# Summary of volume per atom and density for crystals of two elements

The table lists the volume per atom and density of 12 crystals of two elements, calculated with PBE in VASP. Unlike the other columns, the mean atomic mass was fixed by the formula alone.

```
crystal   structure  mean atomic mass (u)  volume per atom (Å³)  density (g/cm³)
Ba4Te3        Pm-3m                 133.2                 50.25             4.40
Mg2I         P4/mmm                  58.5                 47.17             2.06
NaMo6         Pm-3m                  85.5                 32.34             4.39
Hg2Te3        P-3m1                 156.8                 29.73             8.76
BBr2         I4/mmm                  56.9                 25.49             3.71
La3Be4        P-43m                  64.7                 23.77             4.52
RuSb3        P4/mmm                 116.6                 22.68             8.54
Al3P2         P-6m2                  28.6                 18.03             2.63
SrFe3    Cu3Au type                  63.8                 17.23             6.15
B3As5            Cm                  50.9                 16.07             5.26
Al3N           Cmmm                  23.7                 14.56             2.71
Ti4H3         I-43m                  27.8                 10.81             4.27
```

- As a tendency, crystals with a higher mean atomic mass also showed a higher density.
- A counterexample was Mg2I compared with Ti4H3. Its mean atomic mass of 58.5 u exceeded the 27.8 u of Ti4H3, but its density of 2.06 g/cm³ was lower than the 4.27 g/cm³ of Ti4H3.
- Mg2I was less dense than Ti4H3 although its atoms were heavier, because they took up more room (47.17 Å³ per atom against 10.81 Å³).
- The tendency also failed for Ba4Te3 and SrFe3. Here Ba4Te3 was the crystal with the higher mean atomic mass, 133.2 u compared with 63.8 u, and still its density was lower than that of SrFe3: 4.40 g/cm³ against 6.15 g/cm³.
- The atoms of Ba4Te3 were heavier, yet it was less dense than SrFe3. The reason was the volume per atom, 50.25 Å³ for Ba4Te3 and 17.23 Å³ for SrFe3.
- The lowest density in the table belonged to Mg2I (2.06 g/cm³), the highest to Hg2Te3 (8.76 g/cm³).